### Surface energy and mean nearest-neighbour distance of films with (10-10) faces

For this part of the report, 8 films with (10-10) faces were calculated with PET-MAD-S 1.6 in UPET, and their surface energy and mean nearest-neighbour distance are given in the table.

```
crystal         crystal structure    film  surface energy (J/m²)  mean nearest-neighbour distance (Å)
YMg2(10-10)              P6_3/mmc   5.2 Å                  0.966                                3.099
PdSb(10-10)             NiAs type  10.6 Å                  0.710                                2.700
WMo2(10-10)             CdI2 type  15.4 Å                  3.299                                2.637
CdSe(10-10)              wurtzite  15.2 Å                  0.321                                2.613
Al6As5P(10-10)               P31m  18.1 Å                  0.777                                2.416
LiAgCl2(10-10)               R-3m   6.4 Å                  0.363                                2.373
Ti2AlC(10-10)            P6_3/mmc   8.0 Å                  2.791                                2.232
Ta2NbN3(10-10)              P-62m  18.0 Å                  3.255                                2.065
```

At the top end, the mean nearest-neighbour distance of YMg2(10-10) was 3.099 Å. At the bottom end was Ta2NbN3(10-10), with a mean nearest-neighbour distance of 2.065 Å. Within this set of crystals, mean nearest-neighbour distance and surface energy showed no clear connection.